### Calculated effective hole mass and minimum direct gap for crystals of three elements

Here are 13 crystals of three elements with their effective hole mass and minimum direct gap. The values were calculated with RPBE, using GPAW 26.7.0. For the crystal structures, a relaxation with another method, PBE, was done first. The mean atomic mass is fixed by the formula, so it is not something the calculations produced.

```json
[
  {"crystal": "Rb3Au3Sb2 (R-3m)", "hole mass (mₑ)": 0.52, "mean atomic mass (u)": 136.35, "minimum direct gap (eV)": 1.32},
  {"crystal": "ZnPbTe2 (R3m)", "hole mass (mₑ)": 0.44, "mean atomic mass (u)": 131.94, "minimum direct gap (eV)": 1.46},
  {"crystal": "GeSnO3 (Amm2)", "hole mass (mₑ)": 1.82, "mean atomic mass (u)": 47.87, "minimum direct gap (eV)": 2.20},
  {"crystal": "Al3AsP2 (Pmn2_1)", "hole mass (mₑ)": 0.41, "mean atomic mass (u)": 36.30, "minimum direct gap (eV)": 1.40},
  {"crystal": "ZrSiC2 (P3m1)", "hole mass (mₑ)": 0.24, "mean atomic mass (u)": 35.83, "minimum direct gap (eV)": 0.49},
  {"crystal": "LiGaS2 (R3m)", "hole mass (mₑ)": 0.86, "mean atomic mass (u)": 35.20, "minimum direct gap (eV)": 0.82},
  {"crystal": "Sc3InO6 (Cm)", "hole mass (mₑ)": 2.83, "mean atomic mass (u)": 34.57, "minimum direct gap (eV)": 3.67},
  {"crystal": "Sc2GaN3 (Immm)", "hole mass (mₑ)": 0.43, "mean atomic mass (u)": 33.61, "minimum direct gap (eV)": 1.80},
  {"crystal": "AlGa3O6 (Cm)", "hole mass (mₑ)": 3.43, "mean atomic mass (u)": 33.21, "minimum direct gap (eV)": 2.59},
  {"crystal": "TiGeO4 (Pmn2_1)", "hole mass (mₑ)": 1.80, "mean atomic mass (u)": 30.75, "minimum direct gap (eV)": 1.62},
  {"crystal": "Sc5AlN6 (P31m)", "hole mass (mₑ)": 0.39, "mean atomic mass (u)": 27.98, "minimum direct gap (eV)": 0.82},
  {"crystal": "TiSiC2 (P6_3mc)", "hole mass (mₑ)": 0.69, "mean atomic mass (u)": 24.99, "minimum direct gap (eV)": 1.05},
  {"crystal": "Ti3CO8 (P3m1)", "hole mass (mₑ)": 1.81, "mean atomic mass (u)": 23.63, "minimum direct gap (eV)": 2.73}
]
```

The minimum direct gap ranges from 0.49 eV for ZrSiC2 up to 3.67 eV for Sc3InO6. There is a tendency for a larger effective hole mass to go with a larger minimum direct gap. It is a tendency, not a strict rule. The tendency does not hold for LiGaS2 and Sc2GaN3. Although LiGaS2 has a larger effective hole mass (0.86 mₑ against 0.43 mₑ), its minimum direct gap (0.82 eV) is smaller than that of Sc2GaN3 (1.80 eV). Among the 5 crystals that contain oxygen, the minimum direct gap averages 2.56 eV, while the other crystals average 1.15 eV.